This entry records the density of states near the Fermi level, net spin moment per atom and degree of spin polarisation near the Fermi level of 8 crystals of space group F-43m. The values came from PBEsol calculations run in VASP. The calculations started from structures already relaxed with PBE.

```
crystal     DOS within 0.2 eV of the Fermi level (states/eV per atom)  net moment per atom (μB)  degree of spin polarisation (%)
BaSrTiRuO6                                                       0.28                     0.199                               61
ScTi4Ta                                                          1.68                     1.050                                0
MnAlNiSn                                                         0.69                     0.900                               58
MnAlCoSn                                                         0.63                     1.075                               49
BaSrHfRuO6                                                       0.27                     0.200                               90
TiCrCo4                                                          1.53                     1.151                                9
MnAlPtSn                                                         0.55                     0.954                               28
MnAlNiSi                                                         0.57                     0.078                               37
```

The highest degree of spin polarisation near the Fermi level in the table was found for BaSrHfRuO6, at 90 %. The lowest degree of spin polarisation near the Fermi level was that of ScTi4Ta, at 0 %. A higher density of states near the Fermi level tended to go with a lower degree of spin polarisation near the Fermi level in this table. Against this tendency, the degree of spin polarisation near the Fermi level of MnAlNiSn (58 %) was higher than that of MnAlPtSn (28 %), even though MnAlNiSn had the higher density of states near the Fermi level (0.69 states/eV per atom against 0.55 states/eV per atom). The mean degree of spin polarisation near the Fermi level was 23 % among the 3 crystals that contain titanium and 52 % among the rest.